For 8 crystals that contain strontium, the mean nearest-neighbour distance, density and maximum zone-centre phonon frequency without LO shift given here were computed with PET-MAD-S 1.6, using UPET 0.3.1. No calculation lies behind the mean atomic mass, which is determined by the composition given in the formula.

```
crystal	mean nearest-neighbour distance (Å)	density (g/cm³)	max. phonon at Γ, no LO shift (cm⁻¹)	mean atomic mass (u)
SrMg2Al (P4/mmm)	3.1357	2.549	233.8	40.8
SrBIF4 (F-43m)	1.9450	4.083	1006.5	43.0
BaSrSi4 (P2/m)	2.6849	3.808	409.5	56.2
Sr6CSN2 (P4/mmm)	2.6865	3.995	482.0	59.8
SrS (rock salt)	3.0245	3.591	188.0	59.8
SrZr2PbS6 (Pmm2)	2.5587	4.309	411.6	67.0
SrCdSbF (P4/nmm)	2.7256	5.978	243.4	85.2
Sr2AuP (Heusler)	3.2477	6.347	158.6	100.8
```

On the whole, the mean nearest-neighbour distance runs against the maximum zone-centre phonon frequency without LO shift. Where the maximum zone-centre phonon frequency without LO shift is higher, the mean nearest-neighbour distance is usually smaller. Among the crystals that break the pattern are SrMg2Al and SrS, where a higher maximum zone-centre phonon frequency without LO shift for SrMg2Al (233.8 cm⁻¹ against 188.0 cm⁻¹) goes with a larger mean nearest-neighbour distance (3.1357 Å against 3.0245 Å). The largest mean nearest-neighbour distance in the set belongs to Sr2AuP (3.2477 Å), and the smallest belongs to SrBIF4 (1.9450 Å).